This entry records change in volume per atom, density of states near the Fermi level and distance to the site's neighbours of 7 point defects in crystals that contain bromine. The values were calculated with r2SCAN, using VASP.

| crystal | crystal structure | defect | change in volume (%) | DOS within 0.4 eV of the Fermi level (states/eV per atom) | mean distance to neighbours (Å) |
|---|---|---|---|---|---|
| KTiPBr2 | P-6m2 | Se-doped, cell of 35 atoms | 0.64 | 0.23 | 2.544 |
| GaIn3Br3 | Pm-3m | Al-doped, cell of 28 atoms | 0.16 | 0.26 | 2.974 |
| Na2BrN | P-6m2 | C-doped, cell of 32 atoms | 1.27 | 0.27 | 1.209 |
| K2AuBr4 | P4/mmm | Rb-doped, cell of 28 atoms | 1.33 | 0.31 | 3.484 |
| La3GaBr3 | Pm-3m | Cl-doped, cell of 28 atoms | −0.65 | 0.33 | 3.000 |
| Cu2SeBr | R3m | 25% Cl | −1.76 | 0.54 | 2.413 |
| Ti2PBr | P-6m2 | 25% Se, +2% biaxial strain in the (0001) plane | −2.02 | 0.83 | 2.678 |

The highest density of states near the Fermi level was found for Ti2PBr with 25% Se, at 0.83 states/eV per atom. The lowest density of states near the Fermi level was that of Se-doped KTiPBr2, at 0.23 states/eV per atom. On the whole, a larger change in volume per atom went with a lower density of states near the Fermi level in this table. Against this tendency, Rb-doped K2AuBr4 had a larger change in volume per atom than Se-doped KTiPBr2 (1.33 % and 0.64 %) but a higher density of states near the Fermi level (0.31 states/eV per atom and 0.23 states/eV per atom).